Effective hole mass, band gap and density of crystals that contain chlorine

Here 11 crystals that contain chlorine are set side by side by their effective hole mass, band gap and density. Every value was computed with PBEsol using VASP 6.6.1.

```
crystal        structure  hole mass (mₑ)  band gap (eV)  density (g/cm³)
Mg2SbCl              R3m           0.218            0.5            3.380
CsTlSn2Cl6        P4/mmm           0.062            0.5            3.980
Ag2ICl              P3m1           0.468            0.8            5.337
Cs4SnPb3Cl12       Im-3m           0.149            1.4            4.032
Cs2AgBiCl6         Fm-3m           0.393            1.6            4.344
BaNa4S2Cl2        P4/mmm           1.281            2.2            2.276
K2TeCl6           P2_1/c           2.643            2.8            2.618
SrLi4Se2Cl2       P4/mmm           1.032            2.8            2.717
CsPbBrCl2         Pmn2_1           1.691            3.0            4.794
Ba2MgI2Cl4        I4/mmm           1.276            3.6            3.538
Li4H8IBr2ClO4         Pm           1.100            4.1            2.794
```

At one end of the range stands K2TeCl6, whose effective hole mass of 2.643 mₑ is the largest here. At the other end is CsTlSn2Cl6, with 0.062 mₑ. There is a general trend linking the two properties. Crystals whose band gap is larger mostly have an effective hole mass that is larger too. The comparison between Li4H8IBr2ClO4 and K2TeCl6 breaks the pattern. The band gap is 4.1 eV for Li4H8IBr2ClO4 and 2.8 eV for K2TeCl6, but the effective hole mass of Li4H8IBr2ClO4, 1.100 mₑ, is smaller than the 2.643 mₑ found for K2TeCl6.

Calculations with PBEsol usually underestimate band gaps compared with measurement.